# Crystals that contain yttrium: density, formation energy and mean nearest-neighbour distance

For 13 crystals that contain yttrium we calculated density, formation energy and mean nearest-neighbour distance with SevenNet-l3i5, using SevenNet, and collected the results in the table. Unlike the other columns, the mean atomic mass comes from the formula and was not calculated.

| crystal | density (g/cm³) | formation energy (eV/atom) | mean nearest-neighbour distance (Å) | mean atomic mass (u) |
|---|---|---|---|---|
| YCo3 (R-3m) | 7.6 | −0.196 | 2.55 | 66.4 |
| GdY2Fe9 (R3m) | 7.5 | −0.120 | 2.60 | 69.8 |
| LuY (WC type) | 7.0 | 0.007 | 3.48 | 131.9 |
| YFeCo (Imma) | 7.0 | −0.196 | 2.69 | 67.9 |
| YFe3 (R-3m) | 6.9 | −0.137 | 2.59 | 64.1 |
| LuYAl2O6 (R32) | 6.7 | −3.297 | 1.97 | 41.4 |
| YScAlIn2N5 (Imm2) | 6.2 | −0.764 | 2.23 | 46.1 |
| YGaN2 (I4_1/amd) | 6.2 | −0.828 | 2.06 | 46.7 |
| YAgTeS (R3m) | 5.9 | −1.068 | 2.84 | 89.1 |
| LaYO3 (R32) | 5.6 | −3.444 | 2.32 | 55.2 |
| YMg2TaO6 (P4/mmm) | 4.9 | −2.240 | 2.14 | 41.4 |
| Y2O3 (P4_2/mcm) | 4.6 | −3.216 | 2.26 | 45.2 |
| YGa6 (Pm-3m) | 4.1 | 0.451 | 2.62 | 72.5 |

The formation energy ranges from −3.444 eV/atom for LaYO3 up to 0.451 eV/atom for YGa6. In most pairs, the crystal with the higher formation energy also has the higher mean atomic mass. Compare YFe3 with YAgTeS. With −0.137 eV/atom, YFe3 has a higher formation energy than YAgTeS (−1.068 eV/atom), and still its mean atomic mass of 64.1 u is lower than that of YAgTeS, which is 89.1 u. Another case that does not fit is YMg2TaO6 compared with LaYO3. With −2.240 eV/atom, YMg2TaO6 has a higher formation energy than LaYO3 with −3.444 eV/atom, and still the mean atomic mass of YMg2TaO6 (41.4 u) is lower than that of LaYO3 (55.2 u). For the 4 crystals that contain oxygen, the mean formation energy is −3.049 eV/atom. For all other crystals it is −0.317 eV/atom.